# Density of states near the Fermi level, formation energy and net spin moment per atom of crystals of space group R32

Here are 6 crystals of space group R32 with their density of states near the Fermi level, formation energy and net spin moment per atom. The values come from PBEsol calculations run in VASP.

| crystal | DOS within 0.2 eV of the Fermi level (states/eV per atom) | formation energy (eV/atom) | net moment per atom (μB) |
|---|---|---|---|
| SrHfTi2O6 | 0.4 | -3.047 | 0.109 |
| BaHfTi2O6 | 0.4 | -2.995 | 0.140 |
| TiAl2BiO6 | 0.3 | -2.439 | 0.100 |
| SrLaFe2O6 | 0.3 | -2.344 | 0.634 |
| VFeO3 | 0.9 | -1.851 | 0.926 |
| Co5Pd | 0.9 | 0.059 | 1.446 |

The formation energy runs from -3.047 eV/atom for SrHfTi2O6 up to 0.059 eV/atom for Co5Pd. Formation energy and net spin moment per atom tend to move together here. The crystals with a higher formation energy mostly show a larger net spin moment per atom. Compare TiAl2BiO6 and SrHfTi2O6: TiAl2BiO6 has a formation energy of -2.439 eV/atom and SrHfTi2O6 one of -3.047 eV/atom, so TiAl2BiO6 has the higher formation energy. Its net spin moment per atom is smaller, though: 0.100 μB for TiAl2BiO6, 0.109 μB for SrHfTi2O6. Splitting the table: 3 crystals contain titanium, and their mean formation energy is -2.827 eV/atom, against -1.379 eV/atom for the remaining ones.